# Crystals that contain tellurium, elastic constant C13, elastic constant C33 and minimum direct gap

The table lists elastic constant C13, elastic constant C33 and minimum direct gap for 8 crystals that contain tellurium, all calculated with PBE+D3(BJ) in CP2K 2026.2.

```
crystal          C13 (GPa)  C33 (GPa)  minimum direct gap (eV)
LiInTe2 (I-42d)         25         43                    1.474
ZnTe (wurtzite)         28         95                    1.233
In2Te5 (I4/m)           10         59                    0.974
LaInTe3 (P3m1)          24         46                    0.551
Ga2TeSe (P-3m1)          9         41                    0.458
LaAlTe3 (P3m1)          19         45                    0.384
LiAlTe2 (R3m)           17         51                    0.358
Cd2TeSe (R3m)           32         72                    0.210
```

The largest minimum direct gap in the table is that of LiInTe2 (1.474 eV), the smallest that of Cd2TeSe (0.210 eV). In this table the minimum direct gap and the elastic constant C33 show no clear relation. Mean minimum direct gap: 1.000 eV for the 3 crystals that contain indium, 0.529 eV for the rest.